Survey of mean nearest-neighbour distance and surface energy across films with (0001) faces

This table gives the mean nearest-neighbour distance and surface energy of 10 films with (0001) faces. The values are results of calculations with PET-MAD-S 1.6 in UPET.

| crystal | crystal structure | film | mean nearest-neighbour distance (Å) | surface energy (J/m²) |
|---|---|---|---|---|
| Lu(0001) | hcp | 10.7 Å | 3.344 | 1.24 |
| Ti(0001) | P6/mmm | 12.1 Å | 2.678 | 2.20 |
| Zr4HfSe10(0001) | R-3m | 15.0 Å | 2.695 | 0.61 |
| Pb(0001) | hcp | 17.5 Å | 3.445 | 0.31 |
| Na3Bi(0001) | P6_3/mmc | 11.2 Å | 3.247 | 0.36 |
| NbGe2(0001) | P6_222 | 9.1 Å | 2.643 | 1.79 |
| CaMg2Sb2(0001) | P-3m1 | 14.9 Å | 2.893 | 0.59 |
| Li3Bi(0001) | P6_3/mmc | 12.8 Å | 2.741 | 0.39 |
| Zr3N2(0001) | R-3c | 5.2 Å | 2.093 | 2.58 |
| Li(0001) | R-3m | 7.4 Å | 3.019 | 0.51 |

An inverse trend is visible. Crystals with a higher surface energy mostly show a smaller mean nearest-neighbour distance. Lu(0001) is an exception. Its surface energy is higher than that of Li3Bi(0001) (1.24 J/m² against 0.39 J/m²). Yet its mean nearest-neighbour distance, 3.344 Å, is larger than that of Li3Bi(0001), 2.741 Å. The mean nearest-neighbour distance spans a range from 2.093 Å for Zr3N2(0001) to 3.445 Å for Pb(0001).